# Density and volume per atom of crystals that contain gold

For 17 crystals that contain gold, density and volume per atom were calculated with PBEsol, using VASP. The results are tabulated below. Atomic masses were taken from the formulas. They are not calculation output.

| crystal | structure | density (g/cm³) | volume per atom (Å³) | mean atomic mass (u) |
|---|---|---|---|---|
| Ca4AgAuO6 | C2/m | 5.77 | 13.452 | 46.8 |
| Zr3Cu2Au2Pb2 | Amm2 | 11.73 | 19.026 | 134.3 |
| Al3Au | Cu3Au type | 7.14 | 16.161 | 69.5 |
| AlAuPd6 | P4/mmm | 12.20 | 14.672 | 107.8 |
| In2Ag2Au3Sn3 | Pm | 10.51 | 21.992 | 139.2 |
| In8AuPd | C222 | 8.57 | 23.680 | 122.2 |
| Ta3Au | Pm-3n | 17.71 | 17.339 | 185.0 |
| CsRbAu2Te2 | Pmm2 | 6.47 | 37.115 | 144.6 |
| NiAgAu4Sn6 | P3m1 | 10.78 | 21.398 | 138.9 |
| AgAuBrCl | P3m1 | 6.54 | 26.669 | 105.0 |
| AuBi3 | Fm-3m | 12.75 | 26.817 | 206.0 |
| InAu2Pd | P4/mmm | 15.00 | 17.025 | 153.8 |
| NiAuPd2Ge2 | P-6m2 | 11.62 | 14.620 | 102.3 |
| CuAuSb | P4/nmm | 11.52 | 18.368 | 127.4 |
| Cu2AuAsS4 | P-42m | 5.72 | 19.148 | 65.9 |
| KAuO2 | P-3m1 | 7.29 | 15.263 | 67.0 |
| InAu2Bi3 | P4/mmm | 12.61 | 24.921 | 189.3 |

In most pairs of crystals, the one with the higher mean atomic mass also has the higher density. Compare CsRbAu2Te2 and NiAuPd2Ge2: mean atomic mass is 144.6 u and 102.3 u, density is 6.47 g/cm³ and 11.62 g/cm³. So CsRbAu2Te2 has the higher mean atomic mass but the lower density. Despite heavier atoms, CsRbAu2Te2 is less dense than NiAuPd2Ge2. Its atoms take up more room, 37.115 Å³ per atom against 14.620 Å³. With density equal to mean atomic mass over volume per atom, that explains the difference. Density is highest for Ta3Au, at 17.71 g/cm³, and lowest for Cu2AuAsS4, at 5.72 g/cm³.